Listed are 8 films with (11-20) faces that contain aluminium with their surface energy and mean nearest-neighbour distance, as calculated with EAM in LAMMPS 22 Jul 2025.

```
crystal        crystal structure    film  surface energy (J/m²)  mean nearest-neighbour distance (Å)
AlCoNi(11-20)               P3m1   6.5 Å                    2.7                               2.4454
Al3Ni(11-20)                R-3m   5.6 Å                    1.3                               2.5431
AlCoAg(11-20)               P3m1   7.0 Å                    1.3                               2.5657
Al2Cu(11-20)           CdI2 type   7.1 Å                    1.3                               2.5326
Al3Cu4(11-20)               R-3m   6.7 Å                    1.2                               2.5385
Al3Ag(11-20)               P-6m2  10.1 Å                    1.1                               2.7719
TiAl4(11-20)                R-3m   8.8 Å                    1.0                               2.7451
Al(11-20)                    hcp  10.0 Å                    1.0                               2.7949
```

Al(11-20) has the largest mean nearest-neighbour distance in the table, at 2.7949 Å, and AlCoNi(11-20) the smallest, at 2.4454 Å. A higher surface energy tends to go with a smaller mean nearest-neighbour distance. The tendency does not hold for AlCoAg(11-20) and Al3Cu4(11-20): the surface energy of AlCoAg(11-20) is higher (1.3 J/m² against 1.2 J/m²), while its mean nearest-neighbour distance is larger (2.5657 Å against 2.5385 Å).